Crystals of space group I4/mmm that contain gold compared by Fermi velocity, density of states near the Fermi level and volume per atom

The table below lists the Fermi velocity, density of states near the Fermi level and volume per atom of 11 crystals of space group I4/mmm that contain gold, all calculated with HSE06 in the unnamed plane-wave code.

| crystal | mean Fermi velocity (×10⁵ m/s) | DOS within 0.2 eV of the Fermi level (states/eV per atom) | volume per atom (Å³) |
|---|---|---|---|
| InAu3 | 13.40 | 0.26 | 18.395 |
| Ag3Au | 14.88 | 0.23 | 17.638 |
| AgAu3 | 14.79 | 0.23 | 17.563 |
| InCuAu2 | 16.02 | 0.23 | 17.160 |
| Au3Pt | 11.50 | 0.25 | 16.909 |
| Au3Pd | 11.78 | 0.25 | 16.858 |
| AlAu2 | 13.04 | 0.21 | 16.410 |
| AuPt2 | 4.97 | 0.86 | 15.898 |
| AuPt3 | 4.09 | 0.97 | 15.689 |
| AuPd3 | 3.65 | 0.95 | 15.608 |
| Cu3Au | 13.27 | 0.22 | 13.456 |

Compare the volume per atom with the Fermi velocity: where one is larger, the other is usually higher too. Compare InAu3 with InCuAu2. Although InAu3 has the larger volume per atom of the two (18.395 Å³ against 17.160 Å³), its Fermi velocity of 13.40 ×10⁵ m/s is lower than the 16.02 ×10⁵ m/s of InCuAu2. Of the crystals in the table, InAu3 has the largest volume per atom, 18.395 Å³, and Cu3Au has the smallest, 13.456 Å³.